The table lists the band gaps of 10 crystals that contain arsenic, as calculated with r2SCAN+rVV10 in VASP. The crystal structures had previously been relaxed with r2SCAN. The column of mean atomic mass is taken from the formulae and does not depend on the calculations.

```
crystal     structure  mean atomic mass (u)  band gap (eV)
RbAsF6            R-3                    34          6.516
Ga3AsN2        Cmc2_1                    52          1.738
RuAs4          P2_1/c                    80          0.261
In3AsP2         I-4m2                    80          0.655
NbAs2            C2/m                    81          0.000
Al3BiSbAs        P3m1                    81          0.239
RbSr3AsSe2     P4/mmm                    83          0.000
AlIn4As5         Imm2                    86          0.459
In4SbAs2P       P-42m                    95          0.000
GaPt6As        P4/mmm                   164          0.000
```

As a rule, crystals whose mean atomic mass is higher have a smaller band gap. One departure is seen for AlIn4As5, whose mean atomic mass of 86 u is higher than the 81 u of NbAs2, while its band gap of 0.459 eV is larger than the 0.000 eV of NbAs2.